Calculated band gap, ionisation energy and electron affinity of films with (100) faces

The table below gives the band gap, ionisation energy and electron affinity of 6 films with (100) faces, which I calculated with WC in Quantum ESPRESSO. Structural relaxation was done separately, with PBEsol, before these runs.

```json
[
  {"crystal": "La2Zn2BiSbO2(100)", "crystal structure": "–", "film": "8 Å, Bi at the surface", "band gap (eV)": 0.24, "ionisation energy (eV)": 2.8, "electron affinity (eV)": 2.6},
  {"crystal": "La2Zn2SbAsO2(100)", "crystal structure": "–", "film": "8 Å, As at the surface", "band gap (eV)": 0.73, "ionisation energy (eV)": 2.9, "electron affinity (eV)": 2.2},
  {"crystal": "Si5Ge(100)", "crystal structure": "I-4m2", "film": "5.8 Å, H-capped", "band gap (eV)": 1.37, "ionisation energy (eV)": 4.8, "electron affinity (eV)": 3.4},
  {"crystal": "La2Si3N4O3(100)", "crystal structure": "P-42_1m", "film": "7.8 Å", "band gap (eV)": 1.72, "ionisation energy (eV)": 3.9, "electron affinity (eV)": 2.2},
  {"crystal": "TiO2(100)", "crystal structure": "Pbcn", "film": "11.3 Å", "band gap (eV)": 2.50, "ionisation energy (eV)": 7.8, "electron affinity (eV)": 5.3},
  {"crystal": "KIO3(100)", "crystal structure": "P2_1/m", "film": "8.3 Å", "band gap (eV)": 3.53, "ionisation energy (eV)": 6.3, "electron affinity (eV)": 2.8}
]
```

Averaged over the 3 crystals that contain lanthanum, the electron affinity is 2.3 eV. For the rest it is 3.8 eV. Crystals with a larger electron affinity mostly have a higher ionisation energy as well. La2Zn2BiSbO2(100) goes against this. Its electron affinity is larger than that of La2Si3N4O3(100) (2.6 eV against 2.2 eV), yet its ionisation energy is lower (2.8 eV against 3.9 eV).